**Crystals that contain tellurium: calculated minimum direct gap and formation energy**

For this exercise we took 11 crystals that contain tellurium and calculated their minimum direct gap and formation energy with r2SCAN, using VASP 6.6.1. The results are in the table. Note for beginners: the mean atomic mass was obtained from the chemical formula alone, not from the calculations.

| crystal | structure | mean atomic mass (u) | minimum direct gap (eV) | formation energy (eV/atom) |
|---|---|---|---|---|
| PtPb3Te2Se2 | Pm | 153.7 | 0.491 | -0.42 |
| Pb7Te3Se3S | Cm | 150.2 | 0.803 | -0.58 |
| ScAuTe2 | R-3m | 124.3 | 1.023 | -0.84 |
| MgPb2TeSe2 | Immm | 120.7 | 1.656 | -0.79 |
| ReTeS | F-43m | 115.3 | 0.759 | -0.44 |
| RbKTe3 | Cmc2_1 | 101.5 | 0.886 | -0.87 |
| Mg3Cd2Te3Se2 | Cm | 83.8 | 1.880 | -0.97 |
| Mg5Te4S | I-4m2 | 66.4 | 2.788 | -1.15 |
| Na2Cu2TeSe | P4mm | 63.3 | 0.752 | -0.65 |
| BaMgTe2O7 | Ama2 | 48.1 | 2.731 | -2.03 |
| Be4TeO7 | F-43m | 23.0 | 2.379 | -2.41 |

As a rule, a larger minimum direct gap went along with a lower formation energy in this table. The rule was a tendency, and it had exceptions. The trend breaks for MgPb2TeSe2 and RbKTe3. Although the minimum direct gap of MgPb2TeSe2 is larger (1.656 eV, compared with 0.886 eV for RbKTe3), the formation energy of MgPb2TeSe2 is higher (-0.79 eV/atom, compared with -0.87 eV/atom).

It was also useful to average by group. For the 4 crystals that contain magnesium, the mean minimum direct gap came to 2.264 eV, compared with 1.013 eV for the remaining crystals. The minimum direct gap was largest for Mg5Te4S at 2.788 eV and smallest for PtPb3Te2Se2 at 0.491 eV.